The table lists the minimum optical phonon frequency, density and maximum zone-centre phonon frequency without LO shift of 9 crystals that contain tin, calculated with PET-OMAD-S in UPET 0.3.1. The mean atomic mass in the table is not a result of the calculations but follows directly from the chemical formula.

| crystal | mean atomic mass (u) | min. optical phonon at Γ (cm⁻¹) | density (g/cm³) | max. phonon at Γ, no LO shift (cm⁻¹) |
|---|---|---|---|---|
| GeSnO4 (I-4m2) | 42.6 | 144.7 | 5.821 | 782.8 |
| ZnSnSeC (I2_12_12_1) | 68.8 | 92.7 | 5.966 | 608.1 |
| MgInAgSn (F-43m) | 91.4 | 60.8 | 6.926 | 160.6 |
| Cu2ZnSnSe4 (I-42m) | 78.4 | 59.1 | 5.753 | 222.1 |
| HfSnSe4 (I-4) | 102.2 | 45.6 | 5.557 | 236.8 |
| Ta2ZnSn (Pmmm) | 136.5 | 13.9 | 13.045 | 205.6 |
| Zn4SnTe4Se (Cm) | 97.0 | −51.8 | 6.157 | 213.3 |
| CaSnBN (P4/nmm) | 45.9 | −99.7 | 4.480 | 1403.5 |
| GeSn2N4 (Pm) | 52.3 | −143.2 | 5.896 | 823.4 |

As a rule, a higher maximum zone-centre phonon frequency without LO shift goes with a lower mean atomic mass, though the pattern is not strict. One counterexample is HfSnSe4, whose maximum zone-centre phonon frequency without LO shift of 236.8 cm⁻¹ is higher than that of MgInAgSn (160.6 cm⁻¹), although its mean atomic mass, 102.2 u, is higher than the 91.4 u of MgInAgSn. When a phonon frequency in the table is negative, it is in fact imaginary, and the structure cannot be stable in the form shown.